The values in the table below are the density, formation energy and mean nearest-neighbour distance of 15 crystals that contain iron, calculated with MACE-MPA-0 using MACE. Unlike the other columns, the mean atomic mass was not calculated but simply taken from the formula. Calculations like these leave open whether all of the crystals can be made, and some have so far only been described on paper.

```
crystal          structure  density (g/cm³)  formation energy (eV/atom)  mean atomic mass (u)  mean nearest-neighbour distance (Å)
LiZnAl4Fe2Ni4           Pm              6.1                       −0.37                  43.9                                 2.47
MnFeB2              Pmc2_1              7.0                       −0.46                  33.1                                 1.94
FeAs             NiAs type              7.6                       −0.13                  65.4                                 2.44
FeNi2          cubic Laves              8.0                        0.11                  57.7                                 2.47
Fe5Co3               Im-3m              8.1                       −0.05                  57.0                                 2.48
NbMnFe4              P-6m2              8.1                       −0.05                  61.9                                 2.49
Fe2CoNi               P3m1              8.2                        0.05                  57.3                                 2.53
CrFeNi2               P4mm              8.3                        0.03                  56.3                                 2.46
Mn2FeSn               Ama2              8.3                        0.08                  71.1                                 2.53
Fe3Ni8Ru              C2/m              8.9                       −0.03                  61.5                                 2.50
MnFeW2Si4           Pmc2_1              9.3                       −0.09                  73.9                                 2.39
MnFeNi9Pt             P3m1              9.9                       −0.09                  69.5                                 2.50
FePb                P6/mmm             10.8                        0.39                 131.5                                 2.76
MnFeNi3Pt3            P4mm             13.5                       −0.19                 109.0                                 2.59
LiFePt2             P4/mmm             13.6                       −0.38                 113.2                                 2.64
```

No crystal in the table has a mean nearest-neighbour distance above that of FePb, which is 2.76 Å, or below that of MnFeB2, which is 1.94 Å. The density and the mean nearest-neighbour distance broadly go together here, so that a higher density usually comes with a larger mean nearest-neighbour distance. MnFeW2Si4 and NbMnFe4 go against the trend. With a density of 9.3 g/cm³, MnFeW2Si4 lies above NbMnFe4 at 8.1 g/cm³, while its mean nearest-neighbour distance is smaller, at 2.39 Å against 2.49 Å.